The table lists 9 point defects in crystals that contain chlorine together with their defect formation energy and maximum shift of a host atom, as calculated with PBEsol in VASP.

```
crystal      crystal structure                                                                    defect  defect formation energy (eV)  max. shift of a host atom (Å)
Sr4CaCl10                 Immm                                         Ca interstitial, cell of 31 atoms                         1.985                           0.19
SbTeCl                       –                                Te-on-Cl antisite, sheet, cell of 36 atoms                         1.937                           0.12
Na4Br3Cl                P4/mmm  Xe interstitial, +1% biaxial strain in the (001) plane, cell of 33 atoms                         2.485                           2.13
Cs2SnI4BrCl               I4mm                                         Cl interstitial, cell of 37 atoms                         0.571                           0.12
Cs5Br2Cl3                 Cmmm                         Br-on-Cl antisite (site 2 of 2), cell of 30 atoms                         0.193                           0.05
AgCl                 rock salt                                              Cl vacancy, cell of 31 atoms                         0.642                           0.72
BiSeCl                    Pnma                                              Cl vacancy, cell of 23 atoms                         2.457                           0.32
NaCl                 rock salt                                         Cu interstitial, cell of 33 atoms                         4.088                           0.33
AlCuCl4                  P-42c                                         Cu interstitial, cell of 25 atoms                         2.688                           0.75
```

Where the maximum shift of a host atom is larger, the defect formation energy is usually higher too. A case that breaks the pattern is the Xe interstitial in Na4Br3Cl next to the Cu interstitial in NaCl. Its maximum shift of a host atom is larger, 2.13 Å compared with 0.33 Å, and still its defect formation energy is lower, 2.485 eV compared with 4.088 eV. The mean defect formation energy is 1.083 eV among the 3 crystals that contain bromine and 2.300 eV among those that don't. The defects are neutral, and their energies are for atoms exchanged with the pure elements.